Young's modulus and Debye temperature across crystals that contain oxygen

We calculated the Young's modulus and Debye temperature of 12 crystals that contain oxygen with MACE-MPA-0+D3(BJ), using MACE 0.3.16, and collect the values below.

```
crystal	Young's modulus (GPa)	elastic Debye temperature (K)
Sn4S7O (P1)	51	241
YGaIn2O6 (R3)	161	441
ZnCdSiO4 (Pmma)	151	469
MgGeO3 (Pnma)	297	754
Sr6SnPbO2 (P4/mmm)	92	291
ScIn2Cu3O6 (C2/m)	91	340
HfGeO4 (P2_1/m)	110	346
Sc2TaNbO8 (P2)	177	498
Mg2Zn3HgO6 (C2)	90	341
HfSiN2O (Cc)	128	406
AlGaCu2O4 (R-3m)	173	517
AlGaIn2O6 (P-3m1)	205	529
```

The Young's modulus is highest for MgGeO3 at 297 GPa and lowest for Sn4S7O at 51 GPa. In most pairs of crystals, the one with the higher Young's modulus also has the higher Debye temperature. Sr6SnPbO2 and Mg2Zn3HgO6 go against this tendency. Sr6SnPbO2 has the higher Young's modulus (92 GPa against 90 GPa), yet its Debye temperature, 291 K, is lower than that of Mg2Zn3HgO6, 341 K.